Given below: elastic constant C13 and mean nearest-neighbour distance of 8 crystals of three elements. All values were calculated with rev-vdW-DF2, using VASP 6.6.1.

\begin{tabular}{lrrr}
\hline
crystal & structure & C13 (GPa) & mean nearest-neighbour distance (Å) \\
\hline
P2Te2Se & R-3m & 21.39 & 2.7244 \\
SnSeS & P3m1 & 14.97 & 2.6572 \\
HfPtS4 & P3m1 & 14.23 & 2.4703 \\
FeH2O2 & P-3m1 & 34.11 & 1.2092 \\
GaBN2 & P-6m2 & 10.34 & 1.6987 \\
InSiTe3 & P-31m & 11.01 & 2.5923 \\
CrWSe4 & P-6m2 & 11.90 & 2.4886 \\
SiSnC2 & P-6m2 & 7.67 & 1.9546 \\
\hline
\end{tabular}

Of all entries, FeH2O2 has the highest elastic constant C13 and SiSnC2 the lowest: 34.11 GPa and 7.67 GPa. No clear link between elastic constant C13 and mean nearest-neighbour distance is visible here.